Films that contain nickel, calculated work function and density of states near the Fermi level

Below are work function and density of states near the Fermi level of 18 films that contain nickel. All values were calculated with PBE+rVV10L in VASP 6.6.1. All geometries come from an earlier relaxation with PBEsol.

```
crystal          crystal structure                     film  work function (eV)  DOS within 0.2 eV of the Fermi level (states/eV per atom)
VNi4Si2Ge(100)                   –    9 Å, V at the surface               4.228                                                        0.7
MgNi2Sn(110)               Heusler                   12.9 Å               4.195                                                        0.5
CoNiSi4(101)                P4/mmm                    9.2 Å               5.098                                                        0.2
Ni4PdSi2Ge(100)                  –   9 Å, Pd at the surface               4.858                                                        0.5
HfCoNiSi2(100)               I-4m2                    7.4 Å               4.529                                                        0.8
NiPdSi2(100)                Pmn2_1                   10.2 Å               4.772                                                        0.4
Ni5Pd(100)                       –   8 Å, Ni at the surface               4.627                                                        1.6
Ni4PdSi5(001)                    –  14 Å, Pd at the surface               4.625                                                        0.3
CoNi4Si5(001)                    –  14 Å, Co at the surface               4.595                                                        0.3
Ni3PdPt2(100)                    –   8 Å, Pt at the surface               5.470                                                        1.5
Fe3NiRu(100)                     –  12 Å, Ru at the surface               4.809                                                        1.4
LuAlNiRe(110)                F-43m                    6.7 Å               3.937                                                        1.0
NiSi(001)                        –  14 Å, Ni at the surface               4.497                                                        0.4
CaZnNiP2(100)                I-4m2                    3.9 Å               4.398                                                        0.7
TiNi4Si2Ge(100)                  –   9 Å, Ti at the surface               3.815                                                        0.5
FeNiB2(010)                      –   7 Å, Fe at the surface               4.782                                                        0.5
Ni2SiGe(100)                     –   9 Å, Ge at the surface               4.657                                                        0.4
Fe4Ni(100)                       –  12 Å, Fe at the surface               4.240                                                        1.1
```

The density of states near the Fermi level is highest for Ni5Pd(100), at 1.6 states/eV per atom, and lowest for CoNiSi4(101), at 0.2 states/eV per atom. Here the work function says little about the density of states near the Fermi level.